### Band gap and elastic constant C44 of crystals of three elements

I calculated band gap and elastic constant C44 for 9 crystals of three elements with LAK, using VASP 6.6.1. The results are collected in the table below.

| crystal | structure | band gap (eV) | C44 (GPa) |
|---|---|---|---|
| BeSeO4 | I-4 | 5.132 | 36.0 |
| BaHF | half-Heusler | 3.932 | 25.3 |
| BeTeO4 | I-4 | 3.535 | 19.1 |
| LiSrH3 | cubic perovskite | 2.646 | 48.1 |
| Ba4Se3S | Pm-3m | 2.581 | 17.6 |
| SrTiO3 | cubic perovskite | 2.397 | 108.9 |
| ZrGeO3 | cubic perovskite | 1.696 | 53.8 |
| KHgCl3 | cubic perovskite | 0.248 | 6.5 |
| SrPbO3 | cubic perovskite | 0.000 | 50.4 |

- Of all the crystals, SrTiO3 has the highest elastic constant C44, at 108.9 GPa, and KHgCl3 has the lowest, at 6.5 GPa.
- Within this set, the band gap does not follow the elastic constant C44 in any recognizable manner.
- For the 3 crystals that contain strontium, the elastic constant C44 averages 69.1 GPa. For all other crystals in the table it averages 26.4 GPa.